## Calculated density, Young's modulus and minimum optical phonon frequency for crystals of space group Amm2

This table covers 10 crystals of space group Amm2. It shows density, Young's modulus and minimum optical phonon frequency. These were computed with PET-OMAD-S, using UPET.

| crystal | density (g/cm³) | Young's modulus (GPa) | min. optical phonon at Γ (cm⁻¹) |
|---|---|---|---|
| ZrTi2NbSi8 | 4.76 | 229.8 | 151 |
| Ti2NbCN2 | 6.37 | 396.1 | 133 |
| TaVSi4 | 6.98 | 183.5 | 125 |
| Ti2TaNbSi8 | 5.78 | 221.7 | 123 |
| Ta3WMo2 | 15.45 | 179.6 | 102 |
| Cu5AuSn2 | 10.59 | 87.2 | 61 |
| AgAu2Pt3 | 18.95 | 141.6 | 47 |
| Ca2SnSb | 4.63 | 51.4 | 40 |
| Al2In2BiAs3 | 5.41 | 59.6 | 27 |
| Cd7HgTe2Se6 | 6.01 | 38.7 | 23 |

Is density related to Young's modulus in this table? Not in any clear way. The highest density in the table belongs to AgAu2Pt3. The lowest belongs to Ca2SnSb.